The table below covers 9 crystals of space group P-4m2 that contain nitrogen. For each one it gives the elastic constant C11, lattice parameter a and transverse speed of sound as I computed them with MACE-MPA-0 in MACE.

```
crystal    C11 (GPa)  a (Å)  transverse speed of sound (km/s)
In2PN          123.6  3.874                             2.176
ScInN2         201.7  3.529                             2.872
Ga2PN          132.7  3.515                             2.735
Sc2AlInN4      246.2  3.462                             3.279
Al2PN          180.9  3.405                             4.346
Ga3BP2N2       160.0  3.340                             3.334
Mn2NCl         120.6  3.221                             2.173
Pt2NCl          96.9  3.167                             1.238
VAlN2          213.7  3.077                             3.243
```

Al2PN has the highest transverse speed of sound in the table at 4.346 km/s, and Pt2NCl has the lowest transverse speed of sound at 1.238 km/s. In general, the elastic constant C11 and the transverse speed of sound go up together here. Where the elastic constant C11 is higher, the transverse speed of sound tends to be higher too.

One case that doesn't fit is ScInN2 compared with Ga3BP2N2. The elastic constant C11 of ScInN2 is 201.7 GPa and that of Ga3BP2N2 is 160.0 GPa, but the transverse speed of sound of ScInN2 (2.872 km/s) is lower than the 3.334 km/s of Ga3BP2N2. If you follow one element down its group, Al2PN 4.346 km/s, Ga2PN 2.735 km/s, In2PN 2.176 km/s, the transverse speed of sound goes down at each step. The 3 crystals that contain aluminium have a mean transverse speed of sound of 3.623 km/s, the others one of 2.421 km/s.